### Crystals of four elements: mean nearest-neighbour distance and density

I ran PBEsol calculations in VASP on 19 crystals of four elements to get their mean nearest-neighbour distance and density. The table gives the results.

```json
[
  {"crystal": "BeSn2Pb2Te5 (P4mm)", "mean nearest-neighbour distance (Å)": 2.943, "density (g/cm³)": 7.419},
  {"crystal": "PtGe4Te2Se3 (R3m)", "mean nearest-neighbour distance (Å)": 2.761, "density (g/cm³)": 7.416},
  {"crystal": "HfTaPt2Te8 (P2/m)", "mean nearest-neighbour distance (Å)": 2.735, "density (g/cm³)": 9.164},
  {"crystal": "Na2CdSnSe4 (I-42m)", "mean nearest-neighbour distance (Å)": 2.733, "density (g/cm³)": 5.002},
  {"crystal": "GaTlTeSe (P4_2/mcm)", "mean nearest-neighbour distance (Å)": 2.731, "density (g/cm³)": 7.261},
  {"crystal": "ZrTi2VSi4 (Pmmm)", "mean nearest-neighbour distance (Å)": 2.600, "density (g/cm³)": 4.965},
  {"crystal": "Sr2Tl2PN (Pmmm)", "mean nearest-neighbour distance (Å)": 2.570, "density (g/cm³)": 6.399},
  {"crystal": "Ta3Nb3As2P4 (Cm)", "mean nearest-neighbour distance (Å)": 2.524, "density (g/cm³)": 9.457},
  {"crystal": "Al2Ga4SbAs5 (Cm)", "mean nearest-neighbour distance (Å)": 2.467, "density (g/cm³)": 4.836},
  {"crystal": "Na2Li2SO (R-3m)", "mean nearest-neighbour distance (Å)": 2.364, "density (g/cm³)": 1.869},
  {"crystal": "Ba2YBiO6 (P4/mmm)", "mean nearest-neighbour distance (Å)": 2.284, "density (g/cm³)": 7.022},
  {"crystal": "YSc4InN6 (Cm)", "mean nearest-neighbour distance (Å)": 2.239, "density (g/cm³)": 5.413},
  {"crystal": "NbW2MoC4 (Cmm2)", "mean nearest-neighbour distance (Å)": 2.185, "density (g/cm³)": 11.915},
  {"crystal": "ZrHfTi2N4 (I4/mmm)", "mean nearest-neighbour distance (Å)": 2.183, "density (g/cm³)": 8.270},
  {"crystal": "ZrHfTi4N6 (Cm)", "mean nearest-neighbour distance (Å)": 2.099, "density (g/cm³)": 7.428},
  {"crystal": "BaGe2PbO6 (P4/mmm)", "mean nearest-neighbour distance (Å)": 2.093, "density (g/cm³)": 8.301},
  {"crystal": "ZrNb2SnO8 (I-42m)", "mean nearest-neighbour distance (Å)": 2.066, "density (g/cm³)": 6.722},
  {"crystal": "LaLu5Al2O12 (Cm)", "mean nearest-neighbour distance (Å)": 1.977, "density (g/cm³)": 8.233},
  {"crystal": "RbNaSeO4 (P-3m1)", "mean nearest-neighbour distance (Å)": 1.936, "density (g/cm³)": 3.670}
]
```

In this set the density is lowest for Na2Li2SO (1.869 g/cm³) and highest for NbW2MoC4 (11.915 g/cm³). The mean nearest-neighbour distance and the density appear unrelated here. HfTaPt2Te8 and Na2CdSnSe4 are almost equal in mean nearest-neighbour distance, at 2.735 Å and 2.733 Å. Their densities, 9.164 g/cm³ and 5.002 g/cm³, are not.